Listed: 9 crystals of space group P3m1, with their Poisson's ratio and elastic constant C11 from PET-OMAD-S calculations in UPET.

| crystal | Poisson's ratio | C11 (GPa) |
|---|---|---|
| Mg3ZnSe4 | 0.366 | 69 |
| MgCd2S3 | 0.370 | 86 |
| AlIn4BAs6 | 0.322 | 87 |
| AlIn2SbP2 | 0.319 | 91 |
| GaIn2N3 | 0.317 | 231 |
| HfNb3Si2C6 | 0.356 | 294 |
| AlWN2 | 0.335 | 358 |
| ZrHf2MoN4 | 0.285 | 391 |
| TiSi3C4 | 0.262 | 392 |

In most cases, the crystal with the higher elastic constant C11 has the lower Poisson's ratio. Counterexample: HfNb3Si2C6 and AlIn4BAs6. Elastic constant C11: 294 GPa and 87 GPa. Poisson's ratio: 0.356 and 0.322. So HfNb3Si2C6 has the higher elastic constant C11 and yet the higher Poisson's ratio. The highest Poisson's ratio belongs to MgCd2S3, at 0.370. The lowest belongs to TiSi3C4, at 0.262.